Results for crystals that contain selenium: minimum direct gaps

This table holds calculated minimum direct gaps for 21 crystals that contain selenium. The calculations used LDA and were run in FLEUR MaX-R8.1. The crystal structures used here had been relaxed beforehand with PBE+D3(BJ). Mean atomic masses are taken from the formulas and are not calculated results.

```
crystal     structure  minimum direct gap (eV)  mean atomic mass (u)
Zn3SeS2          C222                     1.04                    57
Mo2SeS3          C2/m                     1.36                    61
Ga2SeS           P3m1                     0.90                    63
Ga2SeS         P6_3mc                     0.97                    63
Zr2HfSeS5        P3m1                     0.96                    67
Ga4TeSeS2        P3m1                     0.20                    69
Rb4SrSe2F2     P4/mmm                     1.07                    69
W2Mo2SeS7        P3m1                     1.09                    72
ZnSe           P4/nmm                     1.36                    72
GaSe           P6_3mc                     0.57                    74
Cu2WSe2S2        Fmm2                     1.30                    76
Pt2Sn2SeS7       P3m1                     1.13                    78
Y2Se3            R-3m                     2.04                    83
RuSe2            Pa-3                     0.56                    86
MoTeSe             Pm                     1.06                   101
La2Se3           R-3m                     1.99                   103
InSbTeSe2         R3m                     0.89                   104
W3MoSe8         P-6m2                     1.29                   107
BiSeCl           Pnma                     1.59                   108
ScBiTe2Se         R3m                     0.51                   118
HgPbSe2           R3m                     0.72                   141
```

In this set, Y2Se3 has the largest minimum direct gap and Ga4TeSeS2 the smallest minimum direct gap, with values of 2.04 eV and 0.20 eV. The mean atomic mass does not follow the minimum direct gap in any clear way here. The 4 crystals that contain gallium have a mean minimum direct gap of 0.66 eV, the others a mean of 1.17 eV. Although Ga2SeS (P3m1) and InSbTeSe2 match closely in minimum direct gap (0.90 eV against 0.89 eV), their mean atomic mass is clearly different (63 u against 104 u).

Whether each of these crystals can actually be made is not something these calculations show, and some exist only on paper.